Using VASP and r2SCAN, we determined the formation energies of 17 crystals of space group P3m1 that contain nitrogen. The table summarizes these results. Values of the mean atomic mass were taken from the formula of each crystal rather than from the calculations.

```
crystal      mean atomic mass (u)  formation energy (eV/atom)
HfTi4VN6                       42                       −1.82
YSc3Al2N6                      30                       −1.80
Sc2GaN3                        34                       −1.46
TiTaNbN3                       61                       −1.39
HfTaNbN3                       82                       −1.39
Ta3Nb5N8                       70                       −1.37
ZrV5CN5                        36                       −1.12
Al5GaP2N4                      27                       −0.98
Al3Ga3PN5                      33                       −0.88
Al2PN                          25                       −0.84
Al3B3PN5                       18                       −0.82
ZrMo2CN2                       54                       −0.62
Al2Ga4As3N3                    50                       −0.41
ZnGeN2                         42                       −0.16
Al2In4Sb3N3                    77                       −0.07
ZnMoN2                         47                        0.02
B6Sb2P3N                       35                        0.13
```

We found no systematic connection between the mean atomic mass and the formation energy here. A mean formation energy of −1.38 eV/atom was found for the 3 crystals that contain niobium, and one of −0.77 eV/atom for the rest.